The table lists minimum direct gap, basal-plane lattice thermal conductivity at 300 K and minimum optical phonon frequency for 9 crystals that contain silver. All values were calculated with r2SCAN in the unnamed plane-wave code.

\begin{tabular}{lrrr}
\hline
crystal & minimum direct gap (eV) & basal-plane lattice thermal conductivity at 300 K (W/(m K)) & min. optical phonon at Γ (cm⁻¹) \\
\hline
Zn2AlAgSe4 (I-42m) & 1.66 & 3.5 & 46 \\
InCd2AgSe4 (I-42m) & 0.67 & 2.2 & 34 \\
AlCd2AgSe4 (I-42m) & 1.30 & 2.1 & 34 \\
GaAgTe2 (I-42d) & 0.74 & 2.0 & 30 \\
ZnAg2GeTe4 (I-4) & 0.41 & 1.5 & 28 \\
MgAg2SnTe4 (I-42m) & 0.40 & 1.4 & 32 \\
AgGaS2 (I-42d) & 1.57 & 1.4 & 34 \\
GaAgSe2 (I-42d) & 0.84 & 1.0 & 25 \\
CdAg2SiSe4 (I-42m) & 0.86 & 0.6 & 27 \\
\hline
\end{tabular}

The basal-plane lattice thermal conductivity at 300 K is highest for Zn2AlAgSe4 (3.5 W/(m K)) and lowest for CdAg2SiSe4 (0.6 W/(m K)). Sorting by basal-plane lattice thermal conductivity at 300 K gives a rough picture of the minimum optical phonon frequency. Crystals with a higher basal-plane lattice thermal conductivity at 300 K mostly also have a higher minimum optical phonon frequency. Compare GaAgTe2 with AgGaS2. The basal-plane lattice thermal conductivity at 300 K is 2.0 W/(m K) for GaAgTe2 and 1.4 W/(m K) for AgGaS2, so it is higher for GaAgTe2. The minimum optical phonon frequency is 30 cm⁻¹ for GaAgTe2 and 34 cm⁻¹ for AgGaS2, which is lower for GaAgTe2.